For 13 crystals of space group P6_3/mmc, the elastic constant C12, mean nearest-neighbour distance and elastic constant C13 given below were obtained from MACE-MPA-0 calculations performed with MACE 0.3.16.

| crystal | C12 (GPa) | mean nearest-neighbour distance (Å) | C13 (GPa) |
|---|---|---|---|
| Ca3BAsO3 | 35.05 | 1.9676 | 22 |
| Ti2VC2 | 89.32 | 2.0790 | 34 |
| Ta3CrC2 | 219.43 | 2.2903 | 137 |
| VMo3N4 | 250.56 | 2.1369 | 264 |
| Ti2AlB | 95.48 | 2.3583 | 76 |
| MgCu2Si | 75.55 | 2.4116 | 39 |
| Ti2TaC2 | 113.94 | 2.1226 | 59 |
| Si | 58.15 | 2.3678 | 32 |
| BaZrS3 | 29.12 | 2.7545 | 19 |
| Sr4Au3PtAs4 | 55.44 | 2.8127 | 29 |
| Zr4AlC3 | 108.16 | 2.3895 | 103 |
| Nb2RuC | 157.41 | 2.3414 | 170 |
| Li2AgP | 64.98 | 2.5247 | 13 |

The highest elastic constant C12 in the table is that of VMo3N4, at 250.56 GPa, whereas BaZrS3, at 29.12 GPa, has the lowest. For most of the crystals, a higher elastic constant C12 goes together with a higher elastic constant C13. One departure from the trend involves Li2AgP and Ca3BAsO3: Li2AgP has the higher elastic constant C12 of the two (64.98 GPa versus 35.05 GPa) but the lower elastic constant C13 (13 GPa versus 22 GPa).